Below are the ionisation energy, electron affinity and band gap of 8 films with (11-20) faces. None of these numbers comes from experiment. They were all calculated in GPAW 26.7.0 with local orbitals at the PBEsol level. The crystal structures were relaxed beforehand, with r2SCAN.

| crystal | crystal structure | film | ionisation energy (eV) | electron affinity (eV) | band gap (eV) |
|---|---|---|---|---|---|
| GeSn2Te2Se(11-20) | P3m1 | 8.5 Å | 4.68 | 3.889 | 0.79 |
| MgHgSe2(11-20) | R3m | 4.3 Å | 5.90 | 3.826 | 2.07 |
| HgCdTe2(11-20) | P3m1 | 11.5 Å | 5.14 | 4.193 | 0.94 |
| Li2HCl(11-20) | R-3m | 8.3 Å | 4.99 | 1.526 | 3.46 |
| SiGe(11-20) | wurtzite | 5.9 Å, H-capped | 4.96 | 2.715 | 2.24 |
| Pb3Se2S(11-20) | P-3m1 | 8.5 Å | 4.47 | 3.357 | 1.11 |
| ZnHgTeSe(11-20) | P3m1 | 4.3 Å | 5.62 | 3.497 | 2.12 |
| YTeCl(11-20) | P6_3mc | 8.5 Å | 5.27 | 3.511 | 1.76 |

For HgCdTe2(11-20) the electron affinity is 4.193 eV. No crystal in the table goes above that. For Li2HCl(11-20) it is 1.526 eV, and none goes below. The band gap and the electron affinity tend to move in opposite directions in this table. A crystal with a larger band gap will most often have a smaller electron affinity. A few may break the pattern.

Here is a case that breaks the rule. MgHgSe2(11-20) has a band gap of 2.07 eV, Pb3Se2S(11-20) one of 1.11 eV. So the band gap is larger for MgHgSe2(11-20). Its electron affinity is 3.826 eV, though, and that is larger than 3.357 eV for Pb3Se2S(11-20). Split the table in two. The 4 crystals that contain tellurium have a mean electron affinity of 3.772 eV. The others have a mean of 2.856 eV.